Calculated density and mean nearest-neighbour distance of crystals that contain bismuth

Set out below are the density and mean nearest-neighbour distance of 7 crystals that contain bismuth. Every value was calculated with VASP 6.6.1, using r2SCAN.

```
crystal             density (g/cm³)  mean nearest-neighbour distance (Å)
IrBi2 (P2_1/c)               13.447                                 2.73
HgBi3 (I4/mmm)               11.482                                 3.39
GaCu6Bi (Pmm2)                9.716                                 2.55
V4Fe4BiAs3 (P-43m)            8.243                                 2.39
TiFeBi2O6 (R-3)               8.240                                 2.07
YBiO3 (P-3m1)                 7.929                                 2.33
TaVBi2O8 (I-4m2)              7.134                                 1.89
```

On the whole, crystals with a higher density also have a larger mean nearest-neighbour distance, though the tendency is not without exceptions. Compare IrBi2 with HgBi3. With 13.447 g/cm³ against 11.482 g/cm³, IrBi2 has a higher density, yet its mean nearest-neighbour distance of 2.73 Å is smaller than the 3.39 Å of HgBi3. The mean nearest-neighbour distance is largest for HgBi3, with 3.39 Å, and smallest for TaVBi2O8, with 1.89 Å. These results do not show that all of the crystals can be made. Some of them have so far been described only on paper.